## Selected point defects in crystals that contain tin: calculated change in volume per atom, distance to the site's neighbours, maximum gap near the Fermi level and substitution energy

For each of 9 point defects in crystals that contain tin, the table gives the change in volume per atom, distance to the site's neighbours, maximum gap near the Fermi level and substitution energy as calculated with r2SCAN+rVV10 in the unnamed code.

```
crystal     crystal structure                      defect  change in volume (%)  mean distance to neighbours (Å)  max. gap near the Fermi level (eV)  substitution energy (eV)
Cu2ZnSnS4                 I-4  Pb-doped, cell of 32 atoms                   3.9                             2.74                               0.367                     1.946
TiSn3S8                  R-3m  Sb-doped, cell of 48 atoms                   0.1                             2.57                               0.510                     0.816
SnSb2Te4                 R-3m   I-doped, cell of 28 atoms                   1.2                             3.22                               0.470                     0.156
GeSnSeS                    Pm  Ga-doped, cell of 32 atoms                  -0.5                             2.47                               0.607                     0.170
Ge7SnSe8                   Cm  Cl-doped, cell of 32 atoms                  -1.0                             2.86                               0.934                     0.283
GeSnO4                   Cmmm  Sb-doped, cell of 24 atoms                   5.2                             2.02                               1.236                     1.780
SnPb5Te4S2                 Pm  Na-doped, cell of 24 atoms                  -1.5                             3.11                               0.572                    -0.668
SnS                      Pnma  Ir-doped, cell of 32 atoms                  -2.1                             2.39                               0.433                     2.515
SnS2                   P6_3mc  Be-doped, cell of 24 atoms                   0.5                             2.52                               1.382                     0.588
```

The table shows a broad inverse relation between substitution energy and distance to the site's neighbours: a higher substitution energy usually accompanies a smaller distance to the site's neighbours. Counter to this, Pb-doped Cu2ZnSnS4 combines a higher substitution energy than Ga-doped GeSnSeS (1.946 eV against 0.170 eV) with a larger distance to the site's neighbours (2.74 Å against 2.47 Å). The distance to the site's neighbours ranges from 2.02 Å for Sb-doped GeSnO4 to 3.22 Å for I-doped SnSb2Te4.

The defect energies given are for neutral defects, with atoms exchanged with the pure elements.